### Crystals that contain strontium: elastic constant C13, linear thermal expansion coefficient at 300 K and bulk modulus

Listed are 17 crystals that contain strontium with their elastic constant C13, linear thermal expansion coefficient at 300 K and bulk modulus, as calculated with PET-OMAD-S in UPET 0.3.1.

| crystal | structure | C13 (GPa) | linear thermal expansion at 300 K (×10⁻⁶/K) | bulk modulus (GPa) |
|---|---|---|---|---|
| SrPd5 | P6/mmm | 95.7 | 11.73 | 126 |
| SrFe2P2 | I4/mmm | 61.9 | 11.12 | 90 |
| SrAg2Si2 | I4/mmm | 60.9 | 16.02 | 78 |
| SrAg2Ge2 | I4/mmm | 54.9 | 21.50 | 67 |
| SrCuO2 | P4/mmm | 47.7 | 11.91 | 119 |
| SrClF | P4/nmm | 41.6 | 20.05 | 53 |
| SrZnAsF | P4/nmm | 37.0 | 20.78 | 57 |
| SrSi2 | I4_1/amd | 29.8 | 21.10 | 55 |
| SrAs | P-62m | 26.9 | 15.71 | 41 |
| SrGaSiH | P3m1 | 26.1 | 18.08 | 52 |
| SrCd2Sb2 | P-3m1 | 24.9 | 17.13 | 41 |
| SrAlGeH | P3m1 | 22.8 | 17.89 | 50 |
| SrGa2 | P6/mmm | 22.6 | 24.86 | 40 |
| Sr2IN | R-3m | 21.6 | 14.44 | 44 |
| Sr2PI | R-3m | 18.2 | 21.70 | 29 |
| SrHg | CsCl type | 17.6 | 25.34 | 31 |
| Sr2HN | R-3m | 8.3 | 18.26 | 45 |

The elastic constant C13 is highest for SrPd5, at 95.7 GPa, and lowest for Sr2HN, at 8.3 GPa. Crystals with a higher elastic constant C13 mostly have a higher bulk modulus. SrGa2 departs from this. Its elastic constant C13 is higher than that of Sr2HN (22.6 GPa against 8.3 GPa), yet its bulk modulus is lower (40 GPa against 45 GPa).